Below are the density, effective electron mass and effective hole mass of 14 crystals of space group R3. The calculations used PBE as implemented in VASP 6.6.1.

```json
[
  {"crystal": "La5AlO9", "density (g/cm³)": 5.96, "electron mass (mₑ)": 3.485, "hole mass (mₑ)": 5.66},
  {"crystal": "CaSc2ZrO6", "density (g/cm³)": 4.11, "electron mass (mₑ)": 2.681, "hole mass (mₑ)": 2.31},
  {"crystal": "Y2ScAlO6", "density (g/cm³)": 4.65, "electron mass (mₑ)": 2.086, "hole mass (mₑ)": 1.98},
  {"crystal": "GaInSn2O6", "density (g/cm³)": 6.55, "electron mass (mₑ)": 1.172, "hole mass (mₑ)": 1.95},
  {"crystal": "Ta2PbO6", "density (g/cm³)": 8.72, "electron mass (mₑ)": 1.160, "hole mass (mₑ)": 2.39},
  {"crystal": "Na2VBiO6", "density (g/cm³)": 5.40, "electron mass (mₑ)": 1.135, "hole mass (mₑ)": 3.95},
  {"crystal": "NaH6SeO6F", "density (g/cm³)": 2.71, "electron mass (mₑ)": 0.901, "hole mass (mₑ)": 5.66},
  {"crystal": "LaAl2SbO6", "density (g/cm³)": 6.07, "electron mass (mₑ)": 0.536, "hole mass (mₑ)": 2.24},
  {"crystal": "ZrAg2WS6", "density (g/cm³)": 5.44, "electron mass (mₑ)": 0.511, "hole mass (mₑ)": 0.81},
  {"crystal": "Lu4Al3GaO12", "density (g/cm³)": 7.65, "electron mass (mₑ)": 0.405, "hole mass (mₑ)": 1.67},
  {"crystal": "Ag6BiSbSe6", "density (g/cm³)": 6.68, "electron mass (mₑ)": 0.381, "hole mass (mₑ)": 0.47},
  {"crystal": "ScGa2InO6", "density (g/cm³)": 5.79, "electron mass (mₑ)": 0.292, "hole mass (mₑ)": 1.99},
  {"crystal": "YGa2InO6", "density (g/cm³)": 6.07, "electron mass (mₑ)": 0.270, "hole mass (mₑ)": 2.01},
  {"crystal": "Ga2InP3", "density (g/cm³)": 4.25, "electron mass (mₑ)": 0.094, "hole mass (mₑ)": 0.20}
]
```

Of all entries, Ta2PbO6 has the highest density (8.72 g/cm³) and NaH6SeO6F the lowest density (2.71 g/cm³). Sorting the rows by effective hole mass leaves the density without any recognisable pattern.